The work function and mean nearest-neighbour distance of films with (111) faces that contain palladium

The table below lists the work function and mean nearest-neighbour distance of 11 films with (111) faces that contain palladium, calculated with PBEsol in GPAW.

| crystal | crystal structure | film | work function (eV) | mean nearest-neighbour distance (Å) |
|---|---|---|---|---|
| Pd2Pt(111) | – | 13 Å, Pt at the surface | 5.9 | 2.73 |
| Pd(111) | fcc | 17.9 Å | 5.4 | 2.74 |
| Pd2Ru(111) | – | 13 Å, Ru at the surface | 5.4 | 2.67 |
| Au3Pd2(111) | – | 12 Å, Pd at the surface | 5.4 | 2.81 |
| AuPd2(111) | – | 13 Å, Au at the surface | 5.3 | 2.74 |
| AgPd(111) | – | 9 Å, Pd at the surface | 5.3 | 2.76 |
| FePd3(111) | Cu3Au type | 4.4 Å | 5.1 | 2.56 |
| Pd3Sn(111) | Cu3Au type | 13.8 Å | 4.9 | 2.78 |
| MgPd3(111) | Cu3Au type | 4.5 Å | 4.8 | 2.73 |
| MgScPd2(111) | – | 8 Å, Pd at the surface | 3.6 | 2.73 |
| LaPd3(111) | Cu3Au type | 4.8 Å | 3.4 | 2.80 |

The work function does not appear to follow the mean nearest-neighbour distance in any clear way across this table. Of the crystals in the table, Pd2Pt(111) has the largest work function, 5.9 eV, and LaPd3(111) the smallest, 3.4 eV.